The table below lists the density of states near the Fermi level, density and volume per atom of 17 crystals that contain nickel, as calculated with WC in SIESTA. The mean atomic mass is taken from the chemical formula and does not depend on the calculations.

```json
[
  {"crystal": "NiRuSi4", "structure": "R-3m", "DOS within 0.2 eV of the Fermi level (states/eV per atom)": 0.4, "mean atomic mass (u)": 45.4, "density (g/cm³)": 5.33, "volume per atom (Å³)": 14.135},
  {"crystal": "TiAlNi2", "structure": "Heusler", "DOS within 0.2 eV of the Fermi level (states/eV per atom)": 0.9, "mean atomic mass (u)": 48.1, "density (g/cm³)": 6.40, "volume per atom (Å³)": 12.471},
  {"crystal": "ZrAlNi2", "structure": "P6_3/mmc", "DOS within 0.2 eV of the Fermi level (states/eV per atom)": 0.7, "mean atomic mass (u)": 58.9, "density (g/cm³)": 6.87, "volume per atom (Å³)": 14.243},
  {"crystal": "Ni2Pd2Si3Ge", "structure": "Pm", "DOS within 0.2 eV of the Fermi level (states/eV per atom)": 0.3, "mean atomic mass (u)": 60.9, "density (g/cm³)": 7.35, "volume per atom (Å³)": 13.754},
  {"crystal": "AlNiCu2", "structure": "F-43m", "DOS within 0.2 eV of the Fermi level (states/eV per atom)": 0.4, "mean atomic mass (u)": 53.2, "density (g/cm³)": 7.55, "volume per atom (Å³)": 11.702},
  {"crystal": "MgNi4Ge", "structure": "P-6m2", "DOS within 0.2 eV of the Fermi level (states/eV per atom)": 0.6, "mean atomic mass (u)": 55.3, "density (g/cm³)": 7.75, "volume per atom (Å³)": 11.845},
  {"crystal": "Ni3PdSi2Sn2", "structure": "Pm", "DOS within 0.2 eV of the Fermi level (states/eV per atom)": 0.5, "mean atomic mass (u)": 72.0, "density (g/cm³)": 7.82, "volume per atom (Å³)": 15.299},
  {"crystal": "VNi2", "structure": "Immm", "DOS within 0.2 eV of the Fermi level (states/eV per atom)": 0.8, "mean atomic mass (u)": 56.1, "density (g/cm³)": 8.45, "volume per atom (Å³)": 11.021},
  {"crystal": "ZnNi", "structure": "R-3m", "DOS within 0.2 eV of the Fermi level (states/eV per atom)": 0.7, "mean atomic mass (u)": 62.0, "density (g/cm³)": 8.87, "volume per atom (Å³)": 11.611},
  {"crystal": "NiCuAgSn", "structure": "F-43m", "DOS within 0.2 eV of the Fermi level (states/eV per atom)": 0.4, "mean atomic mass (u)": 87.2, "density (g/cm³)": 9.71, "volume per atom (Å³)": 14.916},
  {"crystal": "NiCu2Ru", "structure": "P4/mmm", "DOS within 0.2 eV of the Fermi level (states/eV per atom)": 1.4, "mean atomic mass (u)": 71.7, "density (g/cm³)": 10.07, "volume per atom (Å³)": 11.821},
  {"crystal": "NiAuSnSb", "structure": "P3m1", "DOS within 0.2 eV of the Fermi level (states/eV per atom)": 0.4, "mean atomic mass (u)": 124.0, "density (g/cm³)": 10.45, "volume per atom (Å³)": 19.716},
  {"crystal": "NiPtGe2", "structure": "Pmn2_1", "DOS within 0.2 eV of the Fermi level (states/eV per atom)": 0.3, "mean atomic mass (u)": 99.8, "density (g/cm³)": 11.07, "volume per atom (Å³)": 14.969},
  {"crystal": "NiAuPdSn", "structure": "P3m1", "DOS within 0.2 eV of the Fermi level (states/eV per atom)": 0.5, "mean atomic mass (u)": 120.2, "density (g/cm³)": 11.17, "volume per atom (Å³)": 17.872},
  {"crystal": "NiRu3", "structure": "P-6m2", "DOS within 0.2 eV of the Fermi level (states/eV per atom)": 1.0, "mean atomic mass (u)": 90.5, "density (g/cm³)": 11.69, "volume per atom (Å³)": 12.847},
  {"crystal": "Ni3Au", "structure": "Cu3Au type", "DOS within 0.2 eV of the Fermi level (states/eV per atom)": 1.7, "mean atomic mass (u)": 93.3, "density (g/cm³)": 12.78, "volume per atom (Å³)": 12.120},
  {"crystal": "Fe3NiPt2", "structure": "P4/mmm", "DOS within 0.2 eV of the Fermi level (states/eV per atom)": 1.0, "mean atomic mass (u)": 102.7, "density (g/cm³)": 13.14, "volume per atom (Å³)": 12.980}
]
```

In general, a higher mean atomic mass goes along with a higher density in these crystals, with some exceptions. One exception is NiAuSnSb compared with Ni3Au. Although the mean atomic mass of NiAuSnSb is higher, at 124.0 u against 93.3 u, its density of 10.45 g/cm³ is lower than the 12.78 g/cm³ of Ni3Au. The lower density of NiAuSnSb compared with Ni3Au comes from the space its atoms occupy rather than from their mass. Its volume per atom is 19.716 Å³, compared with 12.120 Å³ for Ni3Au, and this outweighs the heavier atoms. Another case that does not follow the tendency involves ZrAlNi2 and AlNiCu2. The mean atomic mass of ZrAlNi2 is higher (58.9 u against 53.2 u), but its density of 6.87 g/cm³ is lower than that of AlNiCu2, which is 7.55 g/cm³. With a volume per atom of 14.243 Å³ against 11.702 Å³, the atoms of ZrAlNi2 take up more room than those of AlNiCu2. As density is the mean atomic mass divided by this volume, it is this difference that makes ZrAlNi2 the less dense crystal despite its heavier atoms. Looking at the density column, Fe3NiPt2 stands at the top with 13.14 g/cm³, whereas NiRuSi4, at 5.33 g/cm³, has the lowest density of the table. The 3 crystals that contain silicon have a mean density of 6.83 g/cm³, while the remaining crystals average 9.71 g/cm³.